**Crystals of two elements, band gaps from calculation**

Listed are 10 crystals of two elements with their band gaps, as calculated with G0W0@PBE in VASP. Structural relaxation preceded the calculations and was done with PBE. The mean atomic mass is not a calculated result but follows from the chemical formula.

| crystal | structure | mean atomic mass (u) | band gap (eV) |
|---|---|---|---|
| Mg3Sb2 | Pn-3m | 63.3 | 0.90 |
| OsP2 | Pnnm | 84.1 | 0.92 |
| Li3P | P6_3/mmc | 12.9 | 1.51 |
| KI | CsCl type | 83.0 | 5.25 |
| SnO2 | P3_121 | 50.2 | 3.40 |
| TiGe | zinc blende | 60.2 | 0.49 |
| AlN | P6_3/mmc | 20.5 | 4.75 |
| HfO2 | Pa-3 | 70.2 | 5.29 |
| BaO2 | I4/mmm | 56.4 | 3.98 |
| Mg3P2 | Pn-3m | 27.0 | 1.71 |

The mean atomic mass of these crystals shows no clear dependence on their band gap. The band gap averages 1.38 eV among the 3 crystals that contain phosphorus and 3.44 eV among the rest.